Density, mean nearest-neighbour distance and formation energy of crystals of space group Pm

The rows hold 10 crystals of space group Pm. Their density, mean nearest-neighbour distance and formation energy are calculated values, obtained with PBE+D3(BJ) in GPAW 26.7.0. Unlike the other values, mean atomic mass is taken directly from the formula.

```
crystal	density (g/cm³)	mean atomic mass (u)	mean nearest-neighbour distance (Å)	formation energy (eV/atom)
CrMoO6	3.422	30.49	1.666	-1.7450
Re3SnSe2S6	7.466	85.64	2.423	-0.3223
Al7GaTe3Se3S2	3.787	58.90	2.471	-0.5397
NbSn3Se4S4	5.159	74.43	2.527	-0.3913
TaSnSe2S2	6.265	86.95	2.532	-0.6772
W2Mo2Te5SeS2	8.460	111.72	2.566	-0.4012
HfSn3Se5S3	5.852	85.47	2.623	-0.6709
Sb4SeS3I4	5.527	97.48	2.736	-0.5363
Bi3SbS4Br4	6.218	99.71	2.742	-0.7182
BiSb6AsSe12	6.281	98.11	2.787	-0.2635
```

Sort the rows by mean nearest-neighbour distance, and the mean atomic mass mostly rises along with it. One exception is NbSn3Se4S4. Its mean nearest-neighbour distance is larger than that of Re3SnSe2S6, 2.527 Å against 2.423 Å. Yet its mean atomic mass is lower, 74.43 u against 85.64 u. HfSn3Se5S3 and TaSnSe2S2 likewise go against the tendency. With 2.623 Å, HfSn3Se5S3 has the larger mean nearest-neighbour distance of the two. TaSnSe2S2 has 2.532 Å. Yet the mean atomic mass of HfSn3Se5S3, 85.47 u, is lower than that of TaSnSe2S2, 86.95 u. NbSn3Se4S4 and W2Mo2Te5SeS2 match in mean nearest-neighbour distance (2.527 Å, 2.566 Å) but not in mean atomic mass (74.43 u, 111.72 u).